Here we look at 14 films with (001) faces. Their density of states near the Fermi level and work function were calculated in GPAW with LDA, and the table below shows the results. Before these calculations, all structures were relaxed with a different method, PBE.

```
crystal	crystal structure	film	DOS within 0.2 eV of the Fermi level (states/eV per atom)	work function (eV)
Ag(001)	fcc	12.4 Å	0.3	4.68
W2MoSi6(001)	Immm	19.4 Å	0.3	5.14
Al2Ga(001)	–	9 Å, Al at the surface	0.4	4.13
Ta2NbC3(001)	Immm	14.3 Å	0.4	4.47
VB(001)	Cmcm	10.4 Å	0.5	4.32
NaIn(001)	Fd-3m	3.7 Å	0.5	3.04
NiSi(001)	–	8 Å, Si at the surface	0.5	4.75
PtSn4(001)	Ccce	9.8 Å	0.5	4.54
InP(001)	rock salt	8.3 Å	0.6	5.05
Ta2NbSi3Ge3(001)	C2	13.4 Å	0.7	4.58
ScAg2(001)	I4/mmm	4.5 Å	0.8	4.56
Ru3Mo2(001)	–	10 Å, Mo at the surface	1.2	4.99
Nb(001)	–	12 Å, Nb at the surface	1.3	3.85
Pt(001)	fcc	6.0 Å	2.0	6.08
```

If you compare the density of states near the Fermi level with the work function, you will not find a consistent pattern in this table.